# Calculated in-plane Young's modulus, mean nearest-neighbour distance and minimum direct gap of single layers

Below are the in-plane Young's modulus, mean nearest-neighbour distance and minimum direct gap for 8 single layers. I obtained every value from WC calculations run in SIESTA.

| crystal | in-plane Young's modulus (N/m) | mean nearest-neighbour distance (Å) | minimum direct gap (eV) |
|---|---|---|---|
| BSb | 86.6 | 2.158 | 0.420 |
| PbSe | 53.4 | 2.829 | 1.298 |
| ZnCl2 | 40.9 | 2.460 | 5.077 |
| BAs | 111.5 | 1.964 | 0.878 |
| MoTeSe | 96.8 | 2.617 | 1.328 |
| BN | 274.5 | 1.457 | 4.525 |
| BP | 128.7 | 1.876 | 0.916 |
| TiSeS | 70.4 | 2.478 | 0.803 |

The values of in-plane Young's modulus do not follow the minimum direct gap in any obvious way. I find the largest minimum direct gap for ZnCl2, at 5.077 eV, and the smallest minimum direct gap for BSb, at 0.420 eV.